Crystals that contain caesium with their calculated band gaps

Listed are 10 crystals that contain caesium and their band gaps. The calculations used PBEsol and were carried out in VASP. Before these calculations, the structures had been relaxed with PBE. Unlike the other columns, the mean atomic mass needs no calculation. The formula fixes it. PBEsol usually gives band gaps that are smaller than those measured.

| crystal | mean atomic mass (u) | band gap (eV) |
|---|---|---|
| Cs2ScInF6 (Fm-3m) | 54.0 | 4.088 |
| CsMn2P2 (I4/mmm) | 60.9 | 0.000 |
| CsSrCl3 (P1) | 65.4 | 4.837 |
| CsW2O6 (Fd-3m) | 66.3 | 0.000 |
| CsPbF3 (I4/mcm) | 79.4 | 2.995 |
| Cs2Au2I3Cl3 (Fmm2) | 114.7 | 0.668 |
| CsTlBr3 (Fm-3m) | 115.4 | 0.379 |
| Cs2GePbI6 (P4/mmm) | 130.7 | 0.821 |
| Cs2SnPbI6 (P4/mmm) | 135.3 | 0.802 |
| CsAu (CsCl type) | 164.9 | 0.992 |

Between the mean atomic mass and the band gap, this table shows no clear connection.